### Films that contain platinum: mean nearest-neighbour distance and surface energy

The table lists the mean nearest-neighbour distance and surface energy of 13 films that contain platinum, all calculated with MACE-MPA-0 in MACE.

| crystal | crystal structure | film | mean nearest-neighbour distance (Å) | surface energy (J/m²) |
|---|---|---|---|---|
| Sr2CdPt2(100) | Immm | 9.1 Å | 2.85 | 0.7 |
| AuPt3(001) | C2/c | 4.6 Å | 2.77 | 1.3 |
| MnPt3(111) | Cu3Au type | 6.8 Å | 2.76 | 1.6 |
| AlPt(110) | P4/mmm | 4.5 Å | 2.63 | 1.0 |
| Ni3Pt(111) | Cu3Au type | 6.3 Å | 2.54 | 1.8 |
| Ga2NiPt(110) | P4/mmm | 8.5 Å | 2.54 | 0.6 |
| HfPtSi2(100) | Pmn2_1 | 8.2 Å | 2.53 | 1.1 |
| PtTeSe(11-20) | P3m1 | 7.8 Å | 2.53 | 0.7 |
| Pd5PtGe3(010) | Amm2 | 11.5 Å | 2.51 | 1.2 |
| Pt2Ge(10-10) | P-62m | 11.8 Å | 2.50 | 1.2 |
| BaPt4Si4(100) | I4/m | 8.4 Å | 2.49 | 1.2 |
| Pt2SiGe(010) | P2_1/m | 5.5 Å | 2.43 | 1.2 |
| NiPtSiGe(010) | P2_1/m | 3.6 Å | 2.31 | 1.0 |

No clear relation between the surface energy and the mean nearest-neighbour distance was seen in this table. The highest surface energy in the table, 1.8 J/m², was found for Ni3Pt(111). The lowest, 0.6 J/m², was found for Ga2NiPt(110).